The longitudinal speed of sound, elastic constant C12, minimum optical phonon frequency and volume per atom in this table came from SevenNet-0 calculations run in SevenNet, one for each of the 15 crystals of space group R3m.

| crystal | longitudinal speed of sound (km/s) | C12 (GPa) | min. optical phonon at Γ (cm⁻¹) | volume per atom (Å³) |
|---|---|---|---|---|
| CdPbTeSe | 2.9 | 35.7 | 46.5 | 29.082 |
| Al2In2BiAs3 | 3.6 | 33.4 | 30.3 | 28.353 |
| MgPbSeS | 3.9 | 39.9 | 64.7 | 23.835 |
| Hf2NiPtGe2 | 4.0 | 120.1 | 53.6 | 18.154 |
| Zn2Cd2SeS3 | 4.3 | 43.8 | 36.1 | 23.998 |
| Ga7Sb2P5 | 4.5 | 44.5 | 25.5 | 22.917 |
| NaFe4BiO8 | 4.8 | 86.7 | 95.8 | 12.483 |
| Hf2GeN4 | 5.2 | 157.8 | 41.2 | 12.366 |
| Mg2Zn3Cd2O7 | 5.5 | 80.3 | 31.5 | 13.608 |
| Mg2Cu3O5 | 5.7 | 110.6 | 41.1 | 11.898 |
| Si8Ge5C | 5.8 | 49.9 | 45.0 | 19.965 |
| Hf2Ti2TaN5 | 6.1 | 204.0 | 68.5 | 10.683 |
| Al2PN | 6.9 | 35.9 | 153.3 | 14.853 |
| AlInO3 | 7.1 | 144.2 | 168.6 | 11.262 |
| YAlO3 | 7.6 | 118.7 | 184.7 | 12.133 |

For longitudinal speed of sound, the range ran from 2.9 km/s for CdPbTeSe up to 7.6 km/s for YAlO3. When we lined up volume per atom against longitudinal speed of sound, the crystals with a larger volume per atom mostly had a lower longitudinal speed of sound, though not in every case. One exception was Si8Ge5C against NaFe4BiO8. Si8Ge5C had the larger volume per atom (19.965 Å³ against 12.483 Å³), yet its longitudinal speed of sound was higher, 5.8 km/s against 4.8 km/s. The 3 crystals that contain selenium had a mean longitudinal speed of sound of 3.7 km/s, compared with 5.6 km/s for the others.

These calculations could not show whether every one of these crystals can actually be made. Some exist only on paper.